Maximum zone-centre phonon frequency without LO shift, mean nearest-neighbour distance and density in a set of crystals that contain titanium

Listed here are 12 crystals that contain titanium together with their maximum zone-centre phonon frequency without LO shift, mean nearest-neighbour distance and density, each value having been calculated at the MACE-MPA-0 level in MACE 0.3.16.

```
crystal               max. phonon at Γ, no LO shift (cm⁻¹)  mean nearest-neighbour distance (Å)  density (g/cm³)
Ti4CN3 (C2/m)                                        649.4                               2.1146            5.287
Y2TiNiO6 (P4/mmm)                                    738.3                               2.0481            5.462
Ti3TaSi4 (Pmmm)                                      378.0                               2.5904            6.110
TiVSi (half-Heusler)                                 365.8                               2.5715            4.024
HfTiTa2O8 (C222)                                     605.5                               2.0192            7.585
Ti2NbAl3 (P-3m1)                                     327.7                               2.6770            4.532
TiTaRu4 (F-43m)                                      331.4                               2.6833           11.369
TiCr3Si4 (R3)                                        418.1                               2.3729            5.001
Zr2TiTaO8 (C2/m)                                     720.3                               2.0254            6.023
Ti2Cu3RuW2 (I4mm)                                    241.3                               2.5976           10.918
La2TiNiO6 (P4/mmm)                                   667.5                               2.0846            6.554
HfTi2SiO8 (Pmm2)                                     792.5                               1.8982            5.082
```

The values of the density and the maximum zone-centre phonon frequency without LO shift vary independently of each other in this table, as far as can be seen.

Whether each of these crystals can actually be made is not settled by such calculations, and some are known only on paper.